### Calculated change in volume per atom and distance to the site's neighbours for point defects in crystals that contain selenium

This brief covers 11 point defects in crystals that contain selenium. For each, it gives change in volume per atom and distance to the site's neighbours. The values come from PBEsol calculations run in the unnamed plane-wave code.

| crystal | crystal structure | defect | change in volume (%) | mean distance to neighbours (Å) |
|---|---|---|---|---|
| Ir3Te4Se4 | P-1 | P-doped, cell of 33 atoms | −0.768 | 2.414 |
| Ga2Se3 | Cc | Cd-doped, cell of 50 atoms | 0.364 | 2.617 |
| PbSe2 | I4/mcm | P-doped, cell of 24 atoms | −0.985 | 2.276 |
| PbSe | rock salt | 3.7% Na | −1.004 | 3.044 |
| Pb4TeSe3 | Cmmm | Bi-doped, cell of 32 atoms | −0.294 | 3.138 |
| Ag2HgSiTe2Se2 | C2 | Zn-doped, cell of 32 atoms | −1.109 | 2.624 |
| GaCuSe2 | I-42d | 25% Cl | −2.229 | 2.632 |
| Ti5Se4 | I4/m | S-doped, cell of 27 atoms | −0.777 | 2.488 |
| Ga2CuAsSe2 | I-4m2 | Cl-doped, cell of 30 atoms | 1.099 | 2.579 |
| CdAg2GeTe2Se2 | C2 | Mg-doped, cell of 32 atoms | 1.151 | 2.690 |
| ZnHg3Se2S2 | Pmm2 | P-doped, cell of 32 atoms | −0.260 | 2.435 |

In this set, the change in volume per atom does not follow the distance to the site's neighbours in any clear way. No crystal here exceeds Bi-doped Pb4TeSe3 in distance to the site's neighbours, at 3.138 Å. None falls below P-doped PbSe2, at 2.276 Å.